## Calculated lattice parameter a and maximum zone-centre phonon frequency without LO shift: crystals of space group Fm-3m

Each row holds one of 11 crystals of space group Fm-3m. The columns give lattice parameter a and maximum zone-centre phonon frequency without LO shift. The values come from calculations with PET-MAD-S 1.6+D3(BJ) in UPET.

\begin{tabular}{lrr}
\hline
crystal & a (Å) & max. phonon at Γ, no LO shift (cm⁻¹) \\
\hline
Ca2ZrSnO6 & 8.108 & 893.8 \\
Ba2YNbO6 & 8.432 & 795.9 \\
Ba2TaBiO6 & 8.572 & 792.1 \\
Ba2TiPbO6 & 8.261 & 742.2 \\
Ba2SnPbO6 & 8.410 & 730.9 \\
Cs2PdF6 & 8.930 & 592.1 \\
K2TaNbS6 & 9.665 & 477.9 \\
Cs2PdCl6 & 10.167 & 334.9 \\
Cs2PdBr6 & 10.587 & 252.2 \\
Rb2PtI6 & 11.160 & 185.8 \\
Cs2SnI6 & 11.571 & 160.7 \\
\hline
\end{tabular}

In most pairs of crystals, the one with the larger lattice parameter a has the lower maximum zone-centre phonon frequency without LO shift. Compare Ba2YNbO6 with Ba2TiPbO6. The lattice parameter a of Ba2YNbO6 is larger: 8.432 Å against 8.261 Å. The maximum zone-centre phonon frequency without LO shift of Ba2YNbO6 is higher: 795.9 cm⁻¹ against 742.2 cm⁻¹. The comparison of Ba2TaBiO6 with Ba2SnPbO6 gives one more exception. The lattice parameter a is 8.572 Å for Ba2TaBiO6 and 8.410 Å for Ba2SnPbO6, so Ba2TaBiO6 has the larger value. The maximum zone-centre phonon frequency without LO shift is 792.1 cm⁻¹ for Ba2TaBiO6 and 730.9 cm⁻¹ for Ba2SnPbO6, which makes it higher for Ba2TaBiO6. Of the crystals in the table, Ca2ZrSnO6 has the highest maximum zone-centre phonon frequency without LO shift, at 893.8 cm⁻¹. The lowest maximum zone-centre phonon frequency without LO shift belongs to Cs2SnI6, at 160.7 cm⁻¹. The series Cs2PdF6 592.1 cm⁻¹, Cs2PdCl6 334.9 cm⁻¹, Cs2PdBr6 252.2 cm⁻¹ differs in one element only, taken from one group. Each step down lowers the maximum zone-centre phonon frequency without LO shift. The 5 crystals that contain oxygen have a mean maximum zone-centre phonon frequency without LO shift of 791.0 cm⁻¹. For the others the mean is 333.9 cm⁻¹.